The table below gives the elastic constant C11 and bulk modulus for 8 crystals that contain bismuth, all of them calculated with PBE in the unnamed plane-wave code.

| crystal | structure | C11 (GPa) | bulk modulus (GPa) |
|---|---|---|---|
| Ga6BiSb5 | P-4m2 | 83.05 | 43 |
| Nb3Bi | Pm-3n | 281.61 | 158 |
| RuBiO3 | R3c | 264.68 | 141 |
| KSn2BiO6 | Fm-3m | 269.15 | 146 |
| ScAlBi2O6 | R3 | 250.55 | 140 |
| LuPtBi | half-Heusler | 143.51 | 92 |
| In6BiSb5 | P-4m2 | 63.34 | 36 |
| GaIn4Bi5 | I-4m2 | 50.31 | 31 |

The calculated bulk modulus is lowest for GaIn4Bi5, with 31 GPa, and highest for Nb3Bi, with 158 GPa. Sorted by bulk modulus, the crystals appear in exactly the same order as when sorted by elastic constant C11, with no exception.